# Density and volume per atom of crystals that contain selenium

Calculations with SevenNet-l3i5, run in SevenNet 0.13.0, supply the density and volume per atom of the 11 crystals that contain selenium in the table. The calculations play no part in the mean atomic mass, which the formula already gives.

```
crystal          structure  mean atomic mass (u)  density (g/cm³)  volume per atom (Å³)
ZnHg5Te3Se3             Cm                 140.7              7.2                  32.6
ZnCdHg4Te3Se3           Cm                 133.3              6.8                  32.5
CuSe2                 Pnnm                  73.8              6.2                  19.9
NiCuSe2               P3m1                  70.0              6.1                  19.0
GeSb2Te2Se2           Imm2                 104.2              5.8                  30.0
Zn5HgSe6                Pm                  83.4              5.6                  24.8
Cd4Te3Se              Pmm2                 113.9              5.4                  34.7
MgCd2Se3              Imm2                  81.0              4.6                  28.9
Ga2TeSeS                Cc                  75.6              4.4                  28.7
MnSe           zinc blende                  67.0              4.2                  26.2
Ga4TeSeS2               Pm                  68.7              4.2                  27.0
```

The mean atomic mass and the volume per atom mostly rise together in this table. One exception involves CuSe2 and MnSe. Although CuSe2 has the higher mean atomic mass, with 73.8 u against 67.0 u, its volume per atom of 19.9 Å³ is smaller than that of MnSe, 26.2 Å³.

The 6 crystals that contain tellurium have a mean volume per atom of 30.9 Å³, the others one of 23.8 Å³. With almost equal mean atomic mass (70.0 u for NiCuSe2, 68.7 u for Ga4TeSeS2), the two crystals still reach quite different values of volume per atom, 19.0 Å³ and 27.0 Å³. These calculations leave open whether every crystal listed here can be made. Some exist only on paper.